### Computed values of volume per atom and density for crystals that contain tungsten

In the following table I have gathered the volume per atom and density of 17 crystals that contain tungsten, which were obtained from r2SCAN+D3(BJ)-ATM calculations carried out in the unnamed code. The mean atomic mass in the table is not a result of the calculations, since it follows directly from the chemical formula.

| crystal | volume per atom (Å³) | density (g/cm³) | mean atomic mass (u) |
|---|---|---|---|
| W2Se3O3 (Cmm2) | 26.2 | 5.2 | 81.57 |
| WTeSe (P6_3mc) | 23.1 | 9.3 | 130.14 |
| WSe2 (Pmn2_1) | 21.5 | 8.8 | 113.93 |
| WSnSeS3 (P3m1) | 21.0 | 6.3 | 79.62 |
| WMoSe4 (Pmmn) | 20.8 | 7.9 | 99.28 |
| TaWTeS3 (P3m1) | 20.5 | 7.9 | 98.09 |
| NbWSeS3 (P3m1) | 19.5 | 6.4 | 75.32 |
| WMoSe2S2 (P-6m2) | 19.4 | 7.1 | 83.64 |
| ReW3Se3S5 (P3m1) | 19.2 | 8.2 | 94.58 |
| W3SeS5 (Cm) | 18.7 | 7.8 | 87.87 |
| VWSeS3 (P3m1) | 18.5 | 6.1 | 68.32 |
| ReW3S8 (Pmm2) | 18.1 | 7.6 | 82.85 |
| VWS4 (C2/m) | 17.7 | 5.7 | 60.50 |
| MgPt2W (P4/mmm) | 15.3 | 16.2 | 149.58 |
| WSiGe (P3_212) | 14.1 | 11.2 | 94.85 |
| W2MoSi3Ge3 (C2) | 14.0 | 10.1 | 85.09 |
| W2N3 (P6_3/mmc) | 11.2 | 12.1 | 81.94 |

At 16.2 g/cm³, the density of MgPt2W is the highest in the table, whereas W2Se3O3 has the lowest density, with 5.2 g/cm³. There is a tendency in the table for a higher mean atomic mass to go together with a higher density, even if not every crystal fits it. When WMoSe4 and W2N3 are compared, the tendency is reversed: WMoSe4 has the higher mean atomic mass, 99.28 u against 81.94 u, yet its density is lower, 7.9 g/cm³ against 12.1 g/cm³. Although the atoms of WMoSe4 are heavier, it is the less dense of the two. This is because they take up more room, with a volume per atom of 20.8 Å³ compared with 11.2 Å³ for W2N3, and density is the mean atomic mass divided by the volume per atom. Although the mean atomic mass of W2Se3O3 (81.57 u) is almost equal to that of W2N3 (81.94 u), the two crystals differ clearly in density, with 5.2 g/cm³ and 12.1 g/cm³. Among the 9 crystals that contain sulfur, the density averages 7.0 g/cm³, whereas the other crystals average 10.1 g/cm³.